Calculated band gaps of crystals that contain silicon

Below are 15 crystals that contain silicon with their band gaps. The values come from mBJ calculations in VASP. The geometries used here come from relaxations with r2SCAN. The mean atomic mass column is obtained from the formula, not from the calculations.

| crystal | structure | mean atomic mass (u) | band gap (eV) |
|---|---|---|---|
| LiSiBO4 | I-4 | 15.7 | 9.22 |
| SiGeO4 | P6_3 | 27.5 | 7.32 |
| SiGeO4 | P6_3mc | 27.5 | 7.10 |
| SiO2 | rutile | 20.0 | 6.98 |
| K6Si2O7 | P2_1/c | 26.9 | 6.78 |
| TiSiGeO6 | P2 | 27.2 | 5.11 |
| SnSiO4 | P312 | 35.1 | 4.57 |
| SiGe2SnO8 | Imm2 | 35.0 | 3.64 |
| ZrSi4GeN8 | I-4 | 27.7 | 3.58 |
| HfSi2GeO8 | I-4m2 | 36.3 | 3.19 |
| Si3Sn3N8 | R3 | 39.5 | 2.43 |
| Si3GeSnC5 | C222_1 | 33.6 | 2.05 |
| Si5Ge | P2_1/m | 35.5 | 1.19 |
| Si5Ge2PbC4 | R3 | 45.1 | 0.64 |
| Co4Si3Ge | R3 | 49.1 | 0.00 |

The band gap tends to fall as the mean atomic mass rises. The tendency does not hold for SiGeO4 (P6_3) and K6Si2O7. Although SiGeO4 (P6_3) has the higher mean atomic mass of the two (27.5 u, 26.9 u), its band gap of 7.32 eV is larger than the 6.78 eV of K6Si2O7. SnSiO4 and ZrSi4GeN8 are a further exception. SnSiO4 has the higher mean atomic mass (35.1 u against 27.7 u), yet its band gap of 4.57 eV is larger than that of ZrSi4GeN8, which is 3.58 eV. Crystals that contain oxygen (9 of them) have an average band gap of 5.99 eV, and the others one of 1.65 eV.